## Bismuth-doped crystals that contain sulfur: change in volume per atom, distance to the site's neighbours and maximum gap near the Fermi level

This table lists the change in volume per atom, distance to the site's neighbours and maximum gap near the Fermi level of 12 bismuth-doped crystals that contain sulfur. We calculate all values with PBE+D3(BJ) in VASP 6.6.1.

\begin{tabular}{lrrrrr}
\hline
crystal & crystal structure & defect & change in volume (\%) & mean distance to neighbours (Å) & max. gap near the Fermi level (eV) \\
\hline
Sb2Te2S & R3m & Bi-doped, cell of 35 atoms & -0.437 & 3.129 & 0.48 \\
Sb2SeSI2 & Pmc2\_1 & Bi-doped, cell of 24 atoms & 1.706 & 3.009 & 0.53 \\
WMoSe2S2 & P3m1 & Bi-doped, cell of 36 atoms & 1.313 & 2.886 & 0.42 \\
Sn2Se3S & P3m1 & Bi-doped, cell of 24 atoms & 1.633 & 2.866 & 0.20 \\
Mo2Se3S & P3m1 & Bi-doped, cell of 24 atoms & 4.495 & 2.800 & 0.21 \\
ZrHfS4 & C2/m & Bi-doped, cell of 36 atoms & 0.940 & 2.753 & 0.83 \\
Mo4Se3S5 & P3m1 & Bi-doped, cell of 36 atoms & 3.183 & 2.753 & 0.49 \\
Hf2TiS6 & C2/m & Bi-doped, cell of 36 atoms & 2.368 & 2.738 & 0.52 \\
Sb2S3 & Pnma & Bi-doped, cell of 40 atoms & 0.290 & 2.701 & 1.17 \\
ZrTiS4 & P-3m1 & Bi-doped, cell of 24 atoms & 4.162 & 2.672 & 0.24 \\
WSeS & P-6m2 & Bi-doped, cell of 24 atoms & 5.348 & 2.645 & 0.48 \\
MoS2 & P6\_3/mmc & Bi-doped, +1\% biaxial strain in the (0001) plane, cell of 24 atoms & -0.123 & 2.608 & 0.22 \\
\hline
\end{tabular}

Bi-doped WSeS has the largest change in volume per atom in the table, at 5.348 %, and Bi-doped Sb2Te2S has the smallest, at −0.437 %. We see no clear link between the distance to the site's neighbours and the change in volume per atom across this table. For the 3 crystals that contain antimony, the change in volume per atom averages 0.520 %, compared with 2.591 % for the rest.